Results for crystals that contain tungsten: Poisson's ratio and Debye temperature

For 16 crystals that contain tungsten, I calculated the Poisson's ratio and Debye temperature with MACE-MPA-0 as implemented in MACE 0.3.16. The results are collected in the following table.

| crystal | Poisson's ratio | elastic Debye temperature (K) |
|---|---|---|
| TaRuW (Amm2) | 0.3673 | 291.94 |
| WGeC2 (P-4m2) | 0.3567 | 381.34 |
| TaRuWMo (F-43m) | 0.3547 | 338.12 |
| TaNbRu3W (P4mm) | 0.3429 | 309.15 |
| NbWMo2 (P2/m) | 0.3374 | 400.44 |
| Nb3Pd4WSi4 (Pm) | 0.3367 | 396.99 |
| HfWN2 (P-6m2) | 0.2874 | 376.87 |
| Al6WO12 (R-3) | 0.2861 | 721.33 |
| AlWS4 (Cmmm) | 0.2852 | 304.21 |
| WMo2N3 (C2/m) | 0.2836 | 668.46 |
| Re2WO9 (P-3m1) | 0.2739 | 558.34 |
| MnWAsP (P3m1) | 0.2563 | 429.44 |
| Li2ZrWO6 (R3) | 0.2310 | 527.67 |
| TaW2Si5Ge (Cm) | 0.2308 | 547.19 |
| TaAl6W (C2/m) | 0.2305 | 509.23 |
| W2Mo2Si5Ge3 (Amm2) | 0.2054 | 583.27 |

I obtain the highest Poisson's ratio for TaRuW, with 0.3673, and the lowest for W2Mo2Si5Ge3, with 0.2054. In general, the Poisson's ratio is lower where the Debye temperature is higher, though not in every case. For Al6WO12 and TaAl6W, the trend is reversed: Al6WO12 has the higher Debye temperature of the two (721.33 K and 509.23 K), but the Poisson's ratio of Al6WO12 (0.2861) is higher than that of TaAl6W (0.2305). I find a mean Poisson's ratio of 0.3550 for the 3 crystals that contain ruthenium, and 0.2770 for the rest.